In the following table, 11 point defects in crystals that contain silicon are compared by their outward shift of the neighbours, defect formation energy and maximum shift of a host atom. These values come from calculations with PBE in GPAW.

| crystal | crystal structure | defect | mean outward shift of neighbours (Å) | defect formation energy (eV) | max. shift of a host atom (Å) |
|---|---|---|---|---|---|
| Si | diamond | Si vacancy, cell of 31 atoms | -0.11 | 3.743 | 0.11 |
| SiC | Imm2 | C vacancy, +2.25% biaxial strain in the (110) plane, cell of 31 atoms | -0.04 | 3.723 | 0.24 |
| Co3IrSi4 | R3 | Si-on-Ir antisite, cell of 32 atoms | -0.05 | 3.509 | 0.21 |
| Si2GeN4 | Pm | Ge-on-Si antisite (site 1 of 4), cell of 28 atoms | 0.08 | 2.389 | 0.09 |
| Ru4Si3Ge | R3 | Ge vacancy, cell of 31 atoms | -0.07 | 2.228 | 0.13 |
| SiGe7 | Cm | Si vacancy, cell of 31 atoms | -0.10 | 2.031 | 0.41 |
| Si3Ge5 | Cm | Si vacancy (site 1 of 6), cell of 31 atoms | -0.13 | 2.015 | 0.49 |
| Si3Ge | R-3 | Si vacancy, cell of 31 atoms | -0.40 | 1.712 | 1.13 |
| HfSiC2 | R3m | Si-on-Hf antisite, cell of 28 atoms | -0.18 | 0.186 | 0.22 |
| SiGe5 | Cm | Ge-on-Si antisite, +1.5% biaxial strain in the (11-20) plane, cell of 24 atoms | 0.04 | 0.061 | 0.05 |
| TiSiC2 | R3m | Si-on-Ti antisite, cell of 28 atoms | -0.10 | 0.056 | 0.13 |

In most cases, a crystal with a larger maximum shift of a host atom has a smaller outward shift of the neighbours. The C vacancy in SiC departs from this tendency: its maximum shift of a host atom is larger than that of the Si vacancy in Si (0.24 Å against 0.11 Å), yet its outward shift of the neighbours is larger (-0.04 Å against -0.11 Å). The largest maximum shift of a host atom is found for the Si vacancy in Si3Ge and the smallest for the Ge-on-Si antisite in SiGe5, with values of 1.13 Å and 0.05 Å.

Here the defects carry no charge, and the energies assume that atoms are exchanged with the pure elements.